# Mean nearest-neighbour distance and density of states at the Fermi level of films that contain carbon

The mean nearest-neighbour distance and density of states at the Fermi level shown for the following 6 films that contain carbon were obtained by calculation, with PBEsol as the method and the unnamed code as the code.

```
crystal,crystal structure,film,mean nearest-neighbour distance (Å),DOS at the Fermi level (states/eV per atom)
AlInCO(11-20),P3m1,5.2 Å,1.93,0.138
Zr2CN(110),P4/mmm,9.2 Å,2.22,0.204
Ta2Nb3Si5C10(11-20),–,"8 Å, Ta at the surface",1.90,0.242
NbSiC2(11-20),R3m,9.6 Å,1.91,0.291
Nb3W2Si5C10(11-20),–,"8 Å, W at the surface",1.90,0.365
Ti2Nb3Si5C10(11-20),–,"8 Å, Ti at the surface",1.90,0.447
```

Of all entries, AlInCO(11-20) shows the lowest density of states at the Fermi level, 0.138 states/eV per atom, while Ti2Nb3Si5C10(11-20) shows the highest, 0.447 states/eV per atom. On the whole, the mean nearest-neighbour distance and the density of states at the Fermi level move in opposite directions: a larger mean nearest-neighbour distance mostly goes with a lower density of states at the Fermi level. One exception is Zr2CN(110). Its mean nearest-neighbour distance of 2.22 Å is larger than the 1.93 Å of AlInCO(11-20), but its density of states at the Fermi level, 0.204 states/eV per atom, is higher than that of AlInCO(11-20), 0.138 states/eV per atom.